### Volume per atom, density and band gap across a set of crystals that contain cadmium

The 6 crystals that contain cadmium in the following table are characterised by their volume per atom, density and band gap, each value being the result of a calculation with PBE in the unnamed code.

| crystal | volume per atom (Å³) | density (g/cm³) | band gap (eV) |
|---|---|---|---|
| CdSe (I-43m) | 37.84 | 4.20 | 0.91 |
| InCdTe2 (I4/mcm) | 30.69 | 6.53 | 0.00 |
| SrCdSiS4 (Ama2) | 24.72 | 3.42 | 2.70 |
| ZnCd3SO (P4/mmm) | 23.10 | 5.40 | 0.00 |
| Cd7W (Fm-3m) | 20.61 | 9.78 | 0.00 |
| CdC2 (I4/mmm) | 17.82 | 4.24 | 3.69 |

The density broadly moves against the band gap, so that crystals whose band gap is larger tend to have a density that is lower. Compare CdC2 and CdSe. Although the band gap of CdC2 is larger (3.69 eV against 0.91 eV), its density (4.24 g/cm³) is higher than the 4.20 g/cm³ of CdSe. Measured band gaps are usually larger than those calculated with PBE.